### Formation energy, mean nearest-neighbour distance and density of states near the Fermi level of crystals of space group P4mm, a worked exercise

Here 6 crystals of space group P4mm are set out with their formation energy, mean nearest-neighbour distance and density of states near the Fermi level. None of these figures is measured: each was computed with rev-vdW-DF2 in Quantum ESPRESSO.

| crystal | formation energy (eV/atom) | mean nearest-neighbour distance (Å) | DOS within 0.2 eV of the Fermi level (states/eV per atom) |
|---|---|---|---|
| HgSnS2 | −0.1827 | 2.6391 | 0.188 |
| W4PCl | 0.0480 | 2.6665 | 0.686 |
| W4PBr | 0.0982 | 2.6876 | 0.658 |
| W4PI | 0.2035 | 2.7087 | 0.679 |
| CuAgSn2 | 0.0765 | 2.8150 | 0.443 |
| Cd3SnTe2Se2 | −0.3734 | 2.8816 | 0.277 |

No crystal in the table exceeds the mean nearest-neighbour distance of Cd3SnTe2Se2, which is 2.8816 Å, and none falls below that of HgSnS2, which is 2.6391 Å. Setting the density of states near the Fermi level against the mean nearest-neighbour distance, we find no consistent pattern in these crystals. The series W4PCl 2.6665 Å, W4PBr 2.6876 Å, W4PI 2.7087 Å shows the mean nearest-neighbour distance growing steadily as one element is replaced by the next one down its group.